### Crystals of four elements, with shear modulus and linear thermal expansion coefficient at 300 K

Below are 14 crystals of four elements, each with its shear modulus and linear thermal expansion coefficient at 300 K as calculated with PBEsol in VASP.

```
crystal      structure  shear modulus (GPa)  linear thermal expansion at 300 K (×10⁻⁶/K)
ScZrCo4Si4        Cmmm                106.7                                            8
TiAlNiRu          P4mm                 96.9                                            9
Nb4FeRu3Sb4      P-43m                 74.2                                            6
TiAlCuIr         F-43m                 58.6                                           10
InBSbN             R3m                 46.8                                            7
Al2InP2N          P3m1                 45.1                                            4
CaAlSiH           P3m1                 40.9                                           15
MgPb2SeS2        P-3m1                 30.8                                           18
Cu2ZnSnS4        I-42m                 30.4                                            8
Na4MgZn3As4      I-42m                 23.9                                           22
K4Li4SeS3         I4mm                 18.3                                           27
MgZnHgTe3         P3m1                 14.9                                            5
ScGaAsP            R3m                  8.6                                            1
K4ZnAsP            R3m                  8.5                                           27
```

Sorting by linear thermal expansion coefficient at 300 K does not bring the shear modulus into any clear order.